Elemental crystals and their calculated Fermi velocity, maximum zone-centre phonon frequency without LO shift and minimum optical phonon frequency

What you see in the table are the Fermi velocity, maximum zone-centre phonon frequency without LO shift and minimum optical phonon frequency of 6 elemental crystals, calculated with WC using SIESTA.

| crystal | structure | mean Fermi velocity (×10⁵ m/s) | max. phonon at Γ, no LO shift (cm⁻¹) | min. optical phonon at Γ (cm⁻¹) |
|---|---|---|---|---|
| In | P6_3/mmc | 12.05 | 117.8 | 14.74 |
| Sn | I4_1/amd | 12.94 | 136.9 | 47.96 |
| Ti | hcp | 2.77 | 192.9 | 119.48 |
| Sc | hcp | 2.48 | 231.8 | 133.61 |
| Al | P6_3/mmc | 12.61 | 326.1 | 83.62 |
| Li | hcp | 7.99 | 331.5 | 137.81 |

- The maximum zone-centre phonon frequency without LO shift spans from 117.8 cm⁻¹ for In up to 331.5 cm⁻¹ for Li.
- As a rough pattern, crystals with a higher minimum optical phonon frequency also tend to have a higher maximum zone-centre phonon frequency without LO shift, though not every pair follows it.
- One pair that breaks the pattern is Ti and Al. The minimum optical phonon frequency of Ti is 119.48 cm⁻¹ and that of Al is 83.62 cm⁻¹, yet the maximum zone-centre phonon frequency without LO shift of Ti, 192.9 cm⁻¹, is lower than the 326.1 cm⁻¹ of Al.